**Lattice parameter a, density, density of states near the Fermi level and formation energy for crystals of space group Pmmm that contain nickel: calculated values**

The table below lists lattice parameter a, density, density of states near the Fermi level and formation energy for 6 crystals of space group Pmmm that contain nickel, all calculated with PBEsol in SIESTA.

```
crystal,a (Å),density (g/cm³),DOS within 0.2 eV of the Fermi level (states/eV per atom),formation energy (eV/atom)
Al4CoNi2Rh,2.8986,6.6,0.518,-0.7371
TiAl4CoNi2,2.8855,5.4,0.681,-0.4740
Ta2CoNi,2.7592,14.5,0.989,-0.1566
Mg2Co3Ni3C2,3.7463,6.7,0.631,-0.1174
CoNiMo2,2.6176,10.2,0.766,-0.0163
Ni3Au,2.7200,12.7,1.444,0.1142
```

As a rule, crystals with a larger lattice parameter a here have a lower density of states near the Fermi level, though not every pair follows it. Look at Ta2CoNi and CoNiMo2 to see that the rule is not strict: Ta2CoNi has a larger lattice parameter a (2.7592 Å against 2.6176 Å), but a higher density of states near the Fermi level (0.989 states/eV per atom against 0.766 states/eV per atom). Although Ta2CoNi and Ni3Au share nearly the same lattice parameter a, 2.7592 Å and 2.7200 Å, their densities of states near the Fermi level of 0.989 states/eV per atom and 1.444 states/eV per atom are clearly different.